**Films that contain sulfur: calculated density of states near the Fermi level and maximum atomic spin moment**

I ran PBEsol calculations in GPAW 26.7.0 for 13 films that contain sulfur, and the table below gives the density of states near the Fermi level and maximum atomic spin moment that came out of them.

\begin{tabular}{lrrrr}
\hline
crystal & crystal structure & film & DOS within 0.2 eV of the Fermi level (states/eV per atom) & max. spin moment of an atom (μB) \\
\hline
MnS(001) & rock salt & 9.9 Å & 0.67 & 3.9 \\
Mn3Cd2S5(001) & – & 12 Å, Cd at the surface & 0.43 & 3.8 \\
Mn3Ni2S5(001) & – & 12 Å, Ni at the surface & 0.60 & 3.7 \\
Mn3Fe2S5(001) & – & 12 Å, Fe at the surface & 0.92 & 3.6 \\
Cr3Te2S(10-10) & – & 10 Å, S at the surface & 0.65 & 3.4 \\
BaFe2S2O(100) & Pmmn & 7.7 Å & 0.54 & 2.9 \\
V2Te2S(11-20) & P-6m2 & 3.8 Å & 0.88 & 2.2 \\
MnS2(001) & Fd-3m & 4.7 Å & 0.55 & 1.6 \\
Cu3SO2(101) & – & 8 Å, S at the surface & 0.43 & 0.3 \\
V3P2S(10-10) & – & 8 Å, S at the surface & 0.98 & 0.3 \\
CoS2(001) & Pa-3 & 10.8 Å & 0.50 & 0.3 \\
Fe3Te4S2(010) & – & 9 Å, S at the surface & 0.68 & 0.3 \\
GaMo4S8(001) & F-43m & 9.7 Å & 0.41 & 0.1 \\
\hline
\end{tabular}

- Sorting the table by maximum atomic spin moment does not bring the density of states near the Fermi level into any recognisable order.
- If you separate out the 5 crystals that contain manganese, their mean maximum atomic spin moment is 3.3 μB, against 1.2 μB for the remaining ones.
- Of all the crystals in the table, MnS(001) has the largest maximum atomic spin moment, at 3.9 μB, while GaMo4S8(001) has the smallest, at 0.1 μB.